### Calculated mean nearest-neighbour distance and electron affinity for films with (100) faces that contain oxygen

The table lists mean nearest-neighbour distance and electron affinity for 9 films with (100) faces that contain oxygen, all calculated with PBEsol in Quantum ESPRESSO.

```
crystal       crystal structure                     film  mean nearest-neighbour distance (Å)  electron affinity (eV)
CaSO4(100)                 Cmcm                    3.5 Å                                 1.63                    1.97
KLaC2O6(100)             Pmn2_1                   10.2 Å                                 1.53                    2.26
LiGaO2(100)              Pna2_1                    8.1 Å                                 1.81                    3.73
AlGaO3(100)                C2/m                    5.8 Å                                 1.84                    3.75
MgZn3O4(100)               Imm2                    3.5 Å                                 1.89                    3.85
TaNbO5(100)              Pmn2_1                    7.7 Å                                 1.86                    4.06
LaYV2O8(100)              I-4m2                   10.9 Å                                 1.81                    4.31
MgTa2O6(100)           P4_2/mnm                    4.7 Å                                 1.87                    4.72
Ti4SeO7(100)                  –  12 Å, Se at the surface                                 1.88                    5.34
```

Most crystals with a larger electron affinity have a larger mean nearest-neighbour distance too, but the trend is not strict. Against the trend, LaYV2O8(100) has a mean nearest-neighbour distance of 1.81 Å, smaller than the 1.89 Å of MgZn3O4(100), even though its electron affinity of 4.31 eV is larger than the 3.85 eV of MgZn3O4(100).